The volume per atom and density of 9 crystals that contain copper are tabulated below. I obtained them from calculations with PBE, carried out in VASP. Mean atomic masses are taken from the formulas, not from the calculations.

```
crystal    structure  mean atomic mass (u)  volume per atom (Å³)  density (g/cm³)
Ni2Cu          P-3m1                 60.31                  11.2              8.9
Cu6Au9Ru5         P1                132.97                  15.3             14.5
AlCu3           Cmmm                 54.41                  12.7              7.1
Mn2Al2Cu        P4mm                 45.48                  15.6              4.9
SrCu2As2      I4/mmm                 72.91                  19.6              6.2
CuO         wurtzite                 39.77                  11.6              5.7
Al4Cu          Im-3m                 34.29                  18.4              3.1
Ti3CuBr       P4/mmm                 57.41                  22.9              4.2
Ca2CuAs3        Immm                 61.41                  24.9              4.1
```

The volume per atom ranges from 11.2 Å³ for Ni2Cu to 24.9 Å³ for Ca2CuAs3. Sorting the table by volume per atom puts most crystals in roughly the reverse order by density, so a larger volume per atom usually means a lower density. Not every crystal fits. Compared with CuO, Cu6Au9Ru5 has a larger volume per atom (15.3 Å³ versus 11.6 Å³) but a higher density (14.5 g/cm³ versus 5.7 g/cm³). I attribute the higher density of Cu6Au9Ru5 to mean atomic mass alone. At 132.97 u against 39.77 u for CuO, the heavier atoms more than offset the larger volume per atom.